Results for point defects in crystals that contain silicon: maximum atomic spin moment and gap between filled and empty levels

The table below gives the maximum atomic spin moment and gap between filled and empty levels of 10 point defects in crystals that contain silicon. All values were calculated with HSE06@PBE in GPAW. The calculations used structures that had first been relaxed with PBE.

```
crystal    crystal structure                                            defect  max. spin moment of an atom (μB)  gap between filled and empty levels (eV)
SiGeN2O                   Cm                      Si vacancy, cell of 29 atoms                              0.39                                     1.789
LuYSi2O7                  C2                                           14.3% N                              0.27                                     2.260
Si3SnO8                 C2/m                                           12.5% N                              0.31                                     2.964
SnSiO4                C222_1                        Sb-doped, cell of 24 atoms                              0.18                                     1.658
HfSiO4              I4_1/amd                        Sb-doped, cell of 48 atoms                              0.18                                     1.501
Si4GeSnN8                 Pm  N-on-Si antisite (site 4 of 4), cell of 28 atoms                              0.20                                     1.588
LiSi2N3               Cmc2_1                        Sb-doped, cell of 36 atoms                              0.15                                     1.345
Hf2SiGeO8                I-4                                           12.5% N                              0.28                                     2.818
Si3GeO8                   C2        Si vacancy (site 2 of 2), cell of 23 atoms                              0.58                                     2.075
Si2N2O                Cmc2_1                        As-doped, cell of 30 atoms                              0.30                                     1.897
```

If one sorts the crystals by maximum atomic spin moment, the gap between filled and empty levels mostly increases along with it: a larger maximum atomic spin moment tends to come with a larger gap between filled and empty levels. One exception is the Si vacancy in SiGeN2O. Its maximum atomic spin moment is larger than that of LuYSi2O7 with 14.3% N (0.39 μB against 0.27 μB), and still its gap between filled and empty levels, at 1.789 eV, is smaller than that of LuYSi2O7 with 14.3% N, at 2.260 eV. Averaged over the 4 crystals that contain nitrogen, the gap between filled and empty levels is 1.655 eV. The remaining crystals give a mean of 2.213 eV.